The table below lists the mean nearest-neighbour distance, formation energy and density of 9 crystals that contain lead, all calculated with PET-OMAD-S in UPET. These results say nothing about whether every crystal listed here can be synthesised, and some are known only from calculations.

```
crystal,structure,mean nearest-neighbour distance (Å),formation energy (eV/atom),density (g/cm³)
CsPbIBr2,P4/mmm,3.2175,-1.298,4.825
MgPbSe2,P6_3mc,2.6629,-0.716,5.100
Mg2ZnPbTe4,Cm,2.7376,-0.513,5.340
CdPbS2,P3m1,2.5949,-0.448,5.462
Mg3Pb3SeS5,P3m1,2.7388,-0.954,5.907
Sn2Pb2SeS3,Fmm2,2.8421,-0.497,6.719
MoSnPbC,Pmm2,2.2682,0.763,8.327
Pb2TeSe,R-3m,3.1022,-0.447,8.354
GePb3C2,Cmc2_1,2.3805,1.185,9.081
```

As a rule of thumb for this table, a higher formation energy goes along with a higher density, though not in every case. Mg2ZnPbTe4 and Mg3Pb3SeS5 break the pattern: Mg2ZnPbTe4 has the higher formation energy of the two (-0.513 eV/atom versus -0.954 eV/atom), and still its density (5.340 g/cm³) is lower than that of Mg3Pb3SeS5 (5.907 g/cm³). Looking at the density, the values span from 4.825 g/cm³ for CsPbIBr2 to 9.081 g/cm³ for GePb3C2.